## Computed effective electron mass, mean nearest-neighbour distance and formation energy across crystals of space group R32

Calculations with PBE in GPAW 26.7.0 gave the effective electron mass, mean nearest-neighbour distance and formation energy shown here. The set covers 11 crystals of space group R32. The mean atomic mass was not computed in these runs. It is set by the composition.

| crystal | electron mass (mₑ) | mean nearest-neighbour distance (Å) | mean atomic mass (u) | formation energy (eV/atom) |
|---|---|---|---|---|
| CdSnO3 | 0.139 | 2.13 | 55.82 | -1.3767 |
| MgSnO3 | 0.260 | 2.06 | 38.20 | -2.0597 |
| YAl2InO6 | 0.342 | 1.97 | 35.37 | -2.6975 |
| MgSiO3 | 0.374 | 1.86 | 20.08 | -2.5485 |
| MgHfAl2O6 | 0.490 | 1.93 | 35.28 | -2.9013 |
| BaHfAl2O6 | 0.534 | 2.02 | 46.58 | -2.8005 |
| SrHfAl2O6 | 0.631 | 1.98 | 41.61 | -2.9335 |
| MgZrAl2O6 | 0.661 | 1.93 | 26.55 | -2.9200 |
| CaHfAl2O6 | 0.714 | 1.95 | 36.85 | -2.9955 |
| BaSc2TiO6 | 1.052 | 1.99 | 37.11 | -3.0212 |
| SrTiAl2O6 | 1.353 | 1.92 | 28.54 | -2.7476 |

In most cases, where the mean atomic mass is higher, the mean nearest-neighbour distance is larger. Compare BaHfAl2O6 and MgSnO3. BaHfAl2O6 has the higher mean atomic mass, 46.58 u against 38.20 u. Its mean nearest-neighbour distance, 2.02 Å, is still smaller than the 2.06 Å of MgSnO3. The mean nearest-neighbour distance is largest for CdSnO3 and smallest for MgSiO3. The two values are 2.13 Å and 1.86 Å.

Whether each crystal can be made is not known from these calculations. Some are paper structures only.